## Band gap, mean nearest-neighbour distance and electron affinity for films with (11-20) faces

The following table gives band gap, mean nearest-neighbour distance and electron affinity for 9 films with (11-20) faces. These are calculated values, obtained with VASP 6.6.1 at the PBE level.

| crystal | crystal structure | film | band gap (eV) | mean nearest-neighbour distance (Å) | electron affinity (eV) |
|---|---|---|---|---|---|
| CdTe(11-20) | wurtzite | 4.7 Å | 2.205 | 2.7849 | 3.38 |
| MgZnCdTe3(11-20) | P3m1 | 9.1 Å | 1.767 | 2.7186 | 3.69 |
| AlGa2Sb3(11-20) | P3m1 | 4.4 Å | 1.085 | 2.6452 | 3.83 |
| InN(11-20) | – | 7 Å, In at the surface | 0.523 | 2.1227 | 4.83 |
| GaInAsN(11-20) | – | 8 Å, As at the surface | 0.527 | 2.0972 | 4.56 |
| Li4IN(11-20) | R-3m | 7.7 Å | 1.695 | 2.0968 | 2.23 |
| YAlO3(11-20) | – | 11 Å, O at the surface | 3.978 | 1.9496 | 2.48 |
| TiSiC2(11-20) | P3m1 | 9.7 Å | 0.943 | 1.8888 | 3.27 |
| BN(11-20) | wurtzite | 7.6 Å | 3.961 | 1.5002 | 2.66 |

Of the crystals listed, YAlO3(11-20) has the largest band gap (3.978 eV) and InN(11-20) the smallest (0.523 eV). A larger electron affinity tends to go with a smaller band gap, although not in every case. Compare CdTe(11-20) with Li4IN(11-20): electron affinity 3.38 eV against 2.23 eV, band gap 2.205 eV against 1.695 eV. Here the larger electron affinity comes with a larger band gap, contrary to the tendency.